## Computed outward shift of the neighbours, maximum shift of a host atom and defect formation energy across point defects in crystals that contain tantalum

Each of the 8 point defects in crystals that contain tantalum in the table was calculated with rev-vdW-DF2 in VASP, and the columns give the resulting outward shift of the neighbours, maximum shift of a host atom and defect formation energy.

```
crystal     crystal structure                                            defect  mean outward shift of neighbours (Å)  max. shift of a host atom (Å)  defect formation energy (eV)
TaMoTe4                 P-6m2       Te vacancy (next to 3 Ta), cell of 23 atoms                                -0.219                          0.274                           2.4
TaW3Se8                  Pmm2        Se vacancy (site 3 of 4), cell of 23 atoms                                -0.178                          0.232                           2.8
TaWTe2Se2                P3m1        Se vacancy (next to 3 W), cell of 23 atoms                                -0.095                          0.114                           3.6
TaMoTe2Se2              P-6m2               Mo-on-Ta antisite, cell of 24 atoms                                -0.056                          0.135                          -0.2
Ta2PdS6                  C2/m  Pd-on-S antisite (site 3 of 3), cell of 27 atoms                                 0.024                          0.148                           1.9
TaWTe4                  P-6m2                Ta-on-W antisite, cell of 24 atoms                                 0.033                          0.034                          -0.8
ZrTaSnSe6                P3m1               Sn-on-Zr antisite, cell of 36 atoms                                 0.048                          0.060                           3.7
TaNbSeS3                 P3m1                      Se vacancy, cell of 23 atoms                                 0.151                          0.403                           2.1
```

Of all entries, the Se vacancy in TaNbSeS3 has the largest outward shift of the neighbours, 0.151 Å, and the Te vacancy in TaMoTe4 the smallest, -0.219 Å. Across the table, knowing the maximum shift of a host atom of a crystal says little about its outward shift of the neighbours. The defects are neutral, and their energies refer to atoms exchanged with the pure elements.